Below are the band gap, ionisation energy and mean nearest-neighbour distance of 6 films that contain germanium, all computed with LDA using GPAW.

\begin{tabular}{lrrrrr}
\hline
crystal & crystal structure & film & band gap (eV) & ionisation energy (eV) & mean nearest-neighbour distance (Å) \\
\hline
Ge3C(11-20) & R3m & 3.6 Å & 0.497 & 4.85 & 1.9991 \\
Cs2GeCl6(111) & – & 11 Å, Cs at the surface & 2.079 & 6.70 & 2.5551 \\
GeSe2(010) & Fdd2 & 21.3 Å & 1.358 & 5.95 & 2.3620 \\
SiGeN2O(010) & Cc & 8.4 Å & 2.338 & 6.83 & 1.6821 \\
Ge2SiN4(010) & P2\_1/m & 6.0 Å & 1.397 & 6.45 & 1.7228 \\
CsAgGeCl6(111) & – & 11 Å, Ag at the surface & 1.385 & 7.39 & 2.4339 \\
\hline
\end{tabular}

The band gap ranges from 0.497 eV for Ge3C(11-20) to 2.338 eV for SiGeN2O(010). Crystals with a higher ionisation energy mostly have a larger band gap as well. Compare CsAgGeCl6(111) and Cs2GeCl6(111): the ionisation energy of CsAgGeCl6(111) is higher (7.39 eV against 6.70 eV), but its band gap is smaller (1.385 eV against 2.079 eV).